Quantum ESPRESSO was used with PBEsol for all entries. The table holds mean nearest-neighbour distance and formation energy. It covers 11 crystals that contain gold.

```
crystal     structure  mean nearest-neighbour distance (Å)  formation energy (eV/atom)
Au2GeCO          Amm2                                 2.01                      0.3990
Au2Ge        P6_3/mmc                                 2.73                      0.0840
AuHgPbSb2          Cm                                 2.78                      0.0372
InCu6AuS4         R-3                                 2.41                      0.0282
In4Ni7Au        P-6m2                                 2.52                      0.0037
Ag2Au6Sn         Imm2                                 2.88                     -0.0498
V6FeAu           Pm-3                                 2.34                     -0.1344
MgAu2GeSe4      I-42m                                 2.48                     -0.2951
LiAlCuAu        F-43m                                 2.61                     -0.3247
HfZnAu2S4       I-42m                                 2.38                     -0.5850
Ba2AuAs       Heusler                                 3.40                     -0.9337
```

The mean nearest-neighbour distance and the formation energy show no clear relation in this table. Among these crystals, Au2GeCO has the highest formation energy. Ba2AuAs has the lowest one. Compare InCu6AuS4 with HfZnAu2S4. The mean nearest-neighbour distance is almost equal, 2.41 Å against 2.38 Å. The formation energy is not: 0.0282 eV/atom against -0.5850 eV/atom.